### Electron affinity and band gap across sheets that contain arsenic

Here are 9 sheets that contain arsenic with their electron affinity and band gap. The values come from PBE0@PBE calculations run in GPAW. All structures come from an earlier relaxation with PBE.

| crystal | electron affinity (eV) | band gap (eV) |
|---|---|---|
| Si5GeAs3P3 | 3.25 | 3.05 |
| SiGe5As3P3 | 3.31 | 2.80 |
| SiGeAsP | 3.32 | 2.92 |
| Ge2AsP | 3.33 | 2.76 |
| As2Te3 | 3.86 | 1.53 |
| As2S3 | 4.00 | 2.39 |
| As2Se3 | 4.06 | 1.83 |
| BiAsTe2Se | 4.07 | 1.53 |
| Bi2As4Te3Se6 | 4.43 | 1.73 |

Mean band gap: 2.88 eV for the 4 crystals that contain germanium, 1.80 eV for all others. On the whole, band gap goes down as electron affinity goes up: where the electron affinity is larger, the band gap tends to be smaller. As2Se3 and As2Te3 go against this. As2Se3 has the larger electron affinity of the two (4.06 eV against 3.86 eV), yet its band gap is larger: 1.83 eV against 1.53 eV.